## Crystals of four elements: calculated formation energy and volume per atom

This entry collects formation energy and volume per atom for 11 crystals of four elements. The values come from SOGGA calculations carried out in VASP. No calculation is needed for the mean atomic mass, which is determined by the formula.

| crystal | structure | formation energy (eV/atom) | volume per atom (Å³) | mean atomic mass (u) |
|---|---|---|---|---|
| TiMoCN | P4mm | −0.8209 | 9.73 | 42.5 |
| HfTiCN | P4mm | −1.4462 | 10.75 | 63.1 |
| ZrNb2CN2 | Imm2 | −1.2589 | 11.06 | 52.8 |
| ZrHf2CN2 | Imm2 | −1.6968 | 11.73 | 81.4 |
| Ca3ZrHf2N6 | C2/m | −1.7058 | 12.76 | 54.4 |
| Ba2ScBiO6 | R-3 | −2.5137 | 14.46 | 62.5 |
| Zr2Ta2CN | P3m1 | −0.9081 | 14.61 | 95.1 |
| Zr4Ti4CuAg3 | I4mm | −0.0610 | 17.95 | 78.6 |
| CoCu2GeSe4 | I-42m | −0.1439 | 20.32 | 71.8 |
| CdCu2SnSe4 | I-42m | −0.3108 | 23.78 | 84.3 |
| CdCu2SnTe4 | I-42m | −0.1346 | 29.10 | 108.6 |

Where the mean atomic mass is higher, the volume per atom is usually larger too, although the relation is not strict. Compare HfTiCN and Ca3ZrHf2N6: the mean atomic mass is higher for HfTiCN (63.1 u as opposed to 54.4 u), yet the volume per atom of HfTiCN is smaller, at 10.75 Å³ against 12.76 Å³. Crystals that contain copper, of which there are 4, have a mean volume per atom of 22.79 Å³. The rest average 12.16 Å³.